We consider 8 crystals that contain indium. Their bulk modulus and volume per atom were calculated at the PET-OMat-S level with UPET 0.3.1 and are listed in the table.

```
crystal,bulk modulus (GPa),volume per atom (Å³)
YSc2InN4 (I-4m2),166.4,12.76
InCo2 (P6_3/mmc),131.9,14.14
AlGaIn10N12 (I-42m),126.8,15.19
ScIn5N6 (P31m),121.3,15.85
InAu (P4/mmm),64.7,21.40
In5BP6 (Cm),66.6,23.28
In2TeC (R3m),44.0,25.62
Al2InSbAs2 (Imm2),54.3,27.50
```

The values of the bulk modulus span a range between In2TeC, at 44.0 GPa, and YSc2InN4, at 166.4 GPa. In general, the volume per atom is smaller where the bulk modulus is higher, with some exceptions. An example that departs from the trend is In5BP6. Its bulk modulus of 66.6 GPa lies above the 64.7 GPa of InAu, yet its volume per atom is larger: 23.28 Å³ against 21.40 Å³. The 3 crystals that contain nitrogen have a mean bulk modulus of 138.2 GPa, the others one of 72.3 GPa.